Elastic constant C33 and density of states near the Fermi level across crystals of three elements

The table below collects the elastic constant C33 and density of states near the Fermi level for 7 crystals of three elements, computed with PBE in SIESTA.

```
crystal          C33 (GPa)  DOS within 0.2 eV of the Fermi level (states/eV per atom)
Ta3P2C (R32)        432.68                                                      0.678
ZnCuO2 (R3m)        178.66                                                      0.683
CuSnP2 (I-42d)       94.04                                                      0.527
SrCuO2 (P4/mmm)     168.11                                                      0.194
LiHgO (P4/mmm)      276.17                                                      0.220
LiAgO (P4/mmm)      306.03                                                      0.145
ZnSiSb2 (R3m)        82.70                                                      0.228
```

- Sorting these crystals by density of states near the Fermi level tells us nothing clear about their elastic constant C33.
- Of all the crystals here, ZnCuO2 gives the highest density of states near the Fermi level, 0.683 states/eV per atom, and LiAgO the lowest density of states near the Fermi level, 0.145 states/eV per atom.
- A pair worth pointing out is Ta3P2C and ZnCuO2, whose density of states near the Fermi level is nearly equal at 0.678 states/eV per atom and 0.683 states/eV per atom while their elastic constant C33 clearly isn't, at 432.68 GPa and 178.66 GPa.